**Crystals that contain indium: formation energy and Young's modulus**

For 8 crystals that contain indium, the formation energy and Young's modulus below were calculated with PET-OMAD-S in UPET. The formula alone fixes the mean atomic mass, so it is not a result of the calculations.

| crystal | formation energy (eV/atom) | Young's modulus (GPa) | mean atomic mass (u) |
|---|---|---|---|
| Y4InPd4Bi (P4/m) | -0.91 | 86.87 | 110.51 |
| In5Sb3As2 (R3m) | -0.10 | 54.44 | 108.92 |
| In4Cu (Ccce) | 0.02 | 18.76 | 104.57 |
| GaIn3Sb3N (Pmm2) | 0.11 | 54.28 | 99.18 |
| AlIn5As6 (Cm) | -0.23 | 67.69 | 87.55 |
| ScAlGaIn3N6 (Cm) | -0.59 | 155.65 | 47.51 |
| YSc6InN8 (Cmmm) | -1.75 | 330.40 | 36.59 |
| GaInB2N4 (R3m) | -0.27 | 184.55 | 32.77 |

Where the Young's modulus is higher, the formation energy tends to be lower. Compare GaInB2N4 and Y4InPd4Bi: GaInB2N4 has the higher Young's modulus (184.55 GPa, 86.87 GPa), but the higher formation energy (-0.27 eV/atom, -0.91 eV/atom). The highest formation energy belongs to GaIn3Sb3N, at 0.11 eV/atom, and the lowest formation energy to YSc6InN8, at -1.75 eV/atom.